Band gap and formation energy of crystals of space group Aem2, as calculated

What you see in the table are the band gap and formation energy of 15 crystals of space group Aem2, calculated with PBEsol using GPAW 26.7.0.

| crystal | band gap (eV) | formation energy (eV/atom) |
|---|---|---|
| AlInAg2Se4 | 0.000 | −0.4334 |
| ZnAg2SnTe4 | 0.000 | −0.1175 |
| SrHfBi2Sb2 | 0.000 | −0.3246 |
| CuAg2AsSe4 | 0.000 | −0.0095 |
| Ag2GePbS4 | 0.000 | −0.1981 |
| MgIn2SnAs4 | 0.000 | −0.2270 |
| CdAg2SnSe4 | 0.000 | −0.2281 |
| MgGa2SiAs4 | 0.227 | −0.2577 |
| AlIn3SbP3 | 0.266 | −0.2258 |
| ZnBeGeSnP4 | 0.443 | −0.1803 |
| LiGaTeS | 0.879 | −0.7446 |
| Al4SbAs2P | 0.937 | −0.3624 |
| ZnGa2Se4 | 1.202 | −0.6095 |
| Mg2AlAgS4 | 1.552 | −1.0754 |
| CaZrTiPbO6 | 2.626 | −2.8342 |

As a rough pattern, crystals with a higher formation energy tend to have a smaller band gap, though not every pair follows it. ZnBeGeSnP4 and AlInAg2Se4 go against the trend. ZnBeGeSnP4 has the higher formation energy of the two (−0.1803 eV/atom versus −0.4334 eV/atom), but its band gap of 0.443 eV is larger than the 0.000 eV we get for AlInAg2Se4. The same thing happens with AlIn3SbP3 and SrHfBi2Sb2. AlIn3SbP3 has a higher formation energy than SrHfBi2Sb2 (−0.2258 eV/atom versus −0.3246 eV/atom), and still its band gap is larger, 0.266 eV compared with 0.000 eV.